### Computed effective hole mass and minimum direct gap for a set of crystals of two elements

Calculated values of the effective hole mass and minimum direct gap are presented for 14 crystals of two elements. The calculations were carried out with CP2K 2026.2 at the LDA level. The calculations employ structures relaxed in advance with PBE.

```
crystal,structure,hole mass (mₑ),minimum direct gap (eV)
Si7Ge3,Cm,0.171,0.849
Ga2Te3,Cc,0.174,0.582
Si2Ge,Cm,0.180,0.441
Si11Ge,Pmm2,0.206,0.692
CdS,P6_3mc,0.226,0.725
Ga2Se3,Cc,0.266,0.758
ZnS,P6_3mc,0.349,1.732
Ga2S3,Cc,0.519,1.431
MgO,P6_3mc,0.942,3.099
TiO2,Pbcn,1.457,2.502
TiO2,Pbca,1.463,2.206
La2O3,Ia-3,1.745,3.528
ZrO2,Pbcn,2.409,4.101
Al2O3,Ia-3,2.914,5.177
```

Al2O3 shows the largest effective hole mass of the set (2.914 mₑ). At the other end lies Si7Ge3, with 0.171 mₑ. On the whole, the data show a positive tendency, with a larger effective hole mass mostly found alongside a larger minimum direct gap. Si7Ge3 and Si11Ge run counter to this tendency. The minimum direct gap of Si7Ge3 (0.849 eV) exceeds that of Si11Ge (0.692 eV), whereas the effective hole mass of Si7Ge3 (0.171 mₑ) is smaller than that of Si11Ge (0.206 mₑ). Along the series Ga2S3 0.519 mₑ, Ga2Se3 0.266 mₑ, Ga2Te3 0.174 mₑ, in which a single element is replaced by the one below it in its group, the effective hole mass decreases at every step. The mean effective hole mass is 1.822 mₑ for the 6 crystals that contain oxygen and 0.261 mₑ for all others.